## Calculated band gap and ionisation energy of films with (001) faces that contain fluorine

Listed below are the band gap and ionisation energy of 11 films with (001) faces that contain fluorine, as obtained from calculations at the PBEsol level with CP2K.

```
crystal           crystal structure                     film  band gap (eV)  ionisation energy (eV)
MgF2(001)                    rutile                    7.6 Å           5.82                   7.661
NaF(001)                  rock salt                    4.7 Å           5.65                   6.762
PbF2(001)                         –   8 Å, Pb at the surface           4.31                   6.393
NaZnF3(001)                    Pnma                    5.4 Å           3.85                   7.124
SnPbF4(001)                       –   8 Å, Sn at the surface           3.84                   6.457
CdPbF4(001)                       –   8 Å, Cd at the surface           3.60                   7.402
ZrNF(001)                    P2_1/c                   10.6 Å           1.78                   3.108
Sr10H2N5F3(001)                   –   13 Å, H at the surface           1.63                   2.506
Sr10N5Cl2F3(001)                  –  13 Å, Cl at the surface           1.29                   3.290
Sr2NF(001)                        –   13 Å, F at the surface           1.17                   2.400
Sr10Br2N5F3(001)                  –  13 Å, Br at the surface           1.17                   4.097
```

Crystals with a larger band gap tend to have a higher ionisation energy as well, although the trend is not without exceptions. PbF2(001) and CdPbF4(001) go against this tendency. PbF2(001) has the larger band gap of the two (4.31 eV against 3.60 eV). Yet its ionisation energy is lower: 6.393 eV against 7.402 eV. The comparison of Sr10H2N5F3(001) with Sr10Br2N5F3(001) gives a further exception. With 1.63 eV, the band gap of Sr10H2N5F3(001) is larger than the 1.17 eV of Sr10Br2N5F3(001), whereas the ionisation energy of Sr10H2N5F3(001), at 2.506 eV, is lower than that of Sr10Br2N5F3(001), at 4.097 eV. Of the crystals in the table, 5 contain nitrogen. Their band gap averages 1.41 eV, against 4.51 eV for the others.